Calculated ionisation energy and effective hole mass of single layers

The ionisation energy and effective hole mass below were calculated for 7 single layers with r2SCAN+rVV10, using VASP. The geometries come from an earlier relaxation with PBEsol.

```
crystal  ionisation energy (eV)  hole mass (mₑ)
BiSbS3                     6.06             0.7
BiSbSe3                    5.74             0.6
BiSbTe3                    5.28             0.5
WTeSe                      4.98             0.4
ZrHfS4                     6.67             0.3
ZrTi2S6                    6.20             0.2
GeS                        4.70             0.2
```

No clear link between ionisation energy and effective hole mass appears here. The 3 entries that contain antimony average 0.6 mₑ in effective hole mass, against 0.3 mₑ for all other entries.